### Volume per atom, elastic constant C33, elastic constant C44 and density in a set of crystals of space group P-3m1

This table collects LDA results for the volume per atom, elastic constant C33, elastic constant C44 and density of 14 crystals of space group P-3m1. I performed the calculations with SIESTA 5.4.2.

| crystal | volume per atom (Å³) | C33 (GPa) | C44 (GPa) | density (g/cm³) |
|---|---|---|---|---|
| CaPb2Bi2 | 33.9 | 48.31 | 3 | 8.55 |
| SrMg2Bi2 | 30.4 | 66.17 | 29 | 6.05 |
| K2BaS2 | 30.4 | 43.12 | 19 | 3.06 |
| ZrTiSe4 | 22.0 | 67.85 | 20 | 5.73 |
| BaLi2S2 | 21.6 | 93.74 | 34 | 3.31 |
| Ga2Ge2Se5 | 21.5 | 57.86 | 6 | 5.84 |
| SiGe | 21.2 | 190.22 | 44 | 3.94 |
| AlIn2As3 | 21.0 | 101.59 | 42 | 6.35 |
| Cd3SeS2 | 20.0 | 128.22 | 48 | 6.65 |
| Ni2RuGe6 | 15.5 | 198.37 | 31 | 7.78 |
| Cd2HgF6 | 12.8 | 170.41 | 42 | 7.76 |
| ZrMoN2 | 10.7 | 742.02 | 245 | 8.32 |
| HfMoN2 | 10.5 | 781.77 | 261 | 11.97 |
| TiMoN2 | 9.5 | 842.76 | 290 | 7.54 |

At the upper end of the elastic constant C44 values lies TiMoN2 with 290 GPa. At the lower end lies CaPb2Bi2 with 3 GPa. In general, the elastic constant C44 is higher where the elastic constant C33 is higher, although the trend is not strict. An exception is found for Ni2RuGe6 and Cd3SeS2: the elastic constant C33 of Ni2RuGe6 is higher (198.37 GPa against 128.22 GPa), yet its elastic constant C44 is lower (31 GPa against 48 GPa). I find a mean elastic constant C44 of 265 GPa for the 3 crystals that contain molybdenum, and of 29 GPa for all others. The elastic constant C44 neither rises nor falls steadily in the series TiMoN2 290 GPa, ZrMoN2 245 GPa, HfMoN2 261 GPa.